**Table of calculated density and mean nearest-neighbour distance: crystals that contain oxygen**

For 16 crystals that contain oxygen, the density and mean nearest-neighbour distance were calculated with revPBE, using Quantum ESPRESSO. The results are given in the table below.

```
crystal,density (g/cm³),mean nearest-neighbour distance (Å)
TiSiO4 (I-4),1.836,1.6656
SiO2 (P4_12_12),2.108,1.6267
TiO2 (P3_221),2.174,1.8260
SiO2 (P6_222),2.353,1.6266
AlGaO3 (R32),5.029,1.9229
VInO4 (Cmmm),5.388,1.9309
Al2GaInO6 (R3),5.414,1.9465
ZrO2 (P4_2/nmc),5.792,2.0764
SnO2 (rutile),6.532,2.0968
Ba2ZnTeO6 (Fm-3m),6.537,2.1905
BiVO4 (Cmmm),6.727,1.9679
HfGeO4 (Cmmm),7.603,1.9685
PbZrO3 (cubic perovskite),7.731,2.2772
GaBiO3 (R-3c),8.831,2.0917
HgGeO3 (R-3c),9.351,2.0330
HfO2 (P4_2/nmc),10.083,2.0749
```

The density ranges from 1.836 g/cm³ for TiSiO4 to 10.083 g/cm³ for HfO2. In most cases, a larger mean nearest-neighbour distance goes together with a higher density. Comparing Ba2ZnTeO6 with HgGeO3 shows an exception. The mean nearest-neighbour distance of Ba2ZnTeO6 is larger (2.1905 Å against 2.0330 Å), while its density is lower (6.537 g/cm³ against 9.351 g/cm³). The same departure from the tendency is seen for ZrO2 relative to BiVO4. ZrO2 has a larger mean nearest-neighbour distance, 2.0764 Å as opposed to 1.9679 Å. Its density is nevertheless lower, at 5.792 g/cm³ compared with 6.727 g/cm³ for BiVO4. Two crystals with nearly equal mean nearest-neighbour distance are SnO2 (2.0968 Å) and HfO2 (2.0749 Å). Their density still differs clearly: 6.532 g/cm³ for SnO2, 10.083 g/cm³ for HfO2.